### Maximum gap near the Fermi level and outward shift of the neighbours for nitrogen vacancies

The table below gives the maximum gap near the Fermi level and outward shift of the neighbours of 13 nitrogen vacancies, which I calculated with PBE in VASP.

\begin{tabular}{lrrrr}
\hline
crystal & crystal structure & defect & max. gap near the Fermi level (eV) & mean outward shift of neighbours (Å) \\
\hline
GaAlN2 & P3m1 & N vacancy (site 4 of 6), cell of 47 atoms & 1.8 & -0.07 \\
Al3Ga2InN6 & Cm & N vacancy (site 3 of 6), cell of 23 atoms & 1.7 & -0.04 \\
AlGaIn2N4 & Pm & N vacancy (next to 1 Ga and 3 In), cell of 31 atoms & 1.5 & -0.08 \\
AlGa3In4N8 & P-4 & N vacancy (next to 1 Ga and 3 In), cell of 31 atoms & 1.1 & -0.03 \\
Si3Ge3N8 & Pm & N vacancy (site 2 of 8), cell of 27 atoms & 1.1 & -0.06 \\
Al3InN4 & P3m1 & N vacancy (site 2 of 4), cell of 31 atoms & 1.1 & 0.06 \\
Si2GeN4 & R3m & N vacancy (site 1 of 4), cell of 27 atoms & 1.0 & -0.03 \\
Sc3Al4GaN8 & R-3m & N vacancy (next to 3 Al, 1 Ga and 2 Sc), cell of 31 atoms & 1.0 & 0.04 \\
InN & zinc blende & N vacancy, cell of 31 atoms & 0.9 & -0.03 \\
Al3In2N5 & R-3m & N vacancy (site 3 of 3), cell of 39 atoms & 0.9 & 0.05 \\
GaIn3N4 & P3m1 & N vacancy (site 3 of 4), cell of 31 atoms & 0.8 & -0.06 \\
Sc2AlN3 & Immm & N vacancy (site 2 of 2), cell of 29 atoms & 0.6 & 0.07 \\
YSc2N3 & P2/m & N vacancy (site 3 of 4), cell of 23 atoms & 0.4 & 0.07 \\
\hline
\end{tabular}

I see a general tendency for the outward shift of the neighbours to decrease as the maximum gap near the Fermi level increases. The N vacancy in Al3InN4 and the N vacancy in GaIn3N4 go against this: the N vacancy in Al3InN4 has the larger maximum gap near the Fermi level of the two (1.1 eV against 0.8 eV), yet its outward shift of the neighbours is larger (0.06 Å against -0.06 Å).